The 12 crystals that contain phosphorus in the table are listed with their band gaps. These were obtained from calculations with HSE06@PBE in GPAW. The geometries come from an earlier relaxation with PBEsol. Unlike the other columns, the mean atomic mass is fixed by the chemical formula.

```
crystal            band gap (eV)  mean atomic mass (u)
KAg2PS4 (I-42m)             2.37                 51.76
In2AsP (R3m)                0.73                 83.88
Ga8As7P (P3m1)              1.34                 69.58
BPO4 (I-4)                  9.40                 17.63
Al3GaIn2P6 (Cm)             2.12                 47.18
AlBPN (P3m1)                2.06                 20.69
Al2Ga3AsP4 (Cm)             2.13                 46.20
In2AsP (I-42d)              0.80                 83.88
GaIn3P4 (Amm2)              1.34                 67.26
Ga6SbAsP4 (Cm)              1.53                 61.58
Al2In2SbP3 (Cmm2)           1.01                 62.29
Li9P2N (R-3m)               1.76                 11.53
```

Highest value of band gap: BPO4, 9.40 eV. Lowest value: In2AsP (R3m), 0.73 eV. The mean atomic mass tends to fall as the band gap rises. An exception: KAg2PS4, with a larger band gap than Li9P2N (2.37 eV against 1.76 eV), has a mean atomic mass of 51.76 u, which is higher than the 11.53 u of Li9P2N.